# The Young's modulus and longitudinal speed of sound of crystals of two elements from calculation

We calculated the Young's modulus and longitudinal speed of sound of 18 crystals of two elements with rSCAN in VASP 6.6.1 and list the results below.

| crystal | structure | Young's modulus (GPa) | longitudinal speed of sound (km/s) |
|---|---|---|---|
| SiC | zinc blende | 474.56 | 12.454 |
| VN | rock salt | 451.37 | 9.601 |
| HfN | rock salt | 433.02 | 6.125 |
| GeO2 | rutile | 375.88 | 8.676 |
| AlN | wurtzite | 334.21 | 10.940 |
| MgO | rock salt | 330.94 | 9.928 |
| TiPd3 | Cu3Au type | 246.44 | 5.632 |
| CaO | rock salt | 200.17 | 8.219 |
| ZrAs | rock salt | 174.21 | 5.653 |
| InN | wurtzite | 158.13 | 5.703 |
| SiGe | zinc blende | 152.58 | 6.603 |
| CdO | rock salt | 144.14 | 5.223 |
| HfPt | CsCl type | 101.15 | 3.764 |
| BaO | rock salt | 96.84 | 4.595 |
| GaSb | zinc blende | 88.55 | 4.231 |
| PbS | rock salt | 83.84 | 3.726 |
| BaS | rock salt | 66.29 | 4.353 |
| BaTe | rock salt | 45.00 | 3.308 |

The lowest longitudinal speed of sound, 3.308 km/s, belongs to BaTe, and the highest, 12.454 km/s, to SiC. Crystals with a higher Young's modulus tend to have a higher longitudinal speed of sound as well. The trend does not hold for TiPd3 relative to SiGe. The Young's modulus is higher for TiPd3 (246.44 GPa) than for SiGe (152.58 GPa), while the longitudinal speed of sound is lower for TiPd3 (5.632 km/s) than for SiGe (6.603 km/s).